What follows are the calculated minimum optical phonon frequency, formation energy and volume per atom of 8 crystals that contain lanthanum. The method was SevenNet-l3i5, and the program was SevenNet 0.13.0.

```
crystal,structure,min. optical phonon at Γ (cm⁻¹),formation energy (eV/atom),volume per atom (Å³)
LaTiAl2O6,P4/mmm,-334.62,-2.78,10.18
LaAl2BiO6,I-42m,-122.73,-2.68,11.06
La2TiGaO6,R-3,-52.56,-2.94,12.33
LaDyNi2C4,Amm2,79.75,-0.38,13.06
LaYSc2O6,Cm,82.60,-3.44,13.61
LaSbO4,Cmc2_1,88.71,-2.35,14.04
La2YScO6,P3m1,50.74,-3.36,14.57
LaAuPb,P6_3mc,48.27,-0.72,27.80
```

For this set of crystals, the formation energy does not track the volume per atom. Of all the crystals here, LaDyNi2C4 has the highest formation energy, at −0.38 eV/atom. LaYSc2O6 has the lowest, at −3.44 eV/atom.

The phonon frequencies are listed below. Where a value is negative, the frequency is in fact imaginary. That is a sign that this arrangement of atoms is not stable. A calculation does not prove that a crystal can be made. Some of the crystals here exist only on paper.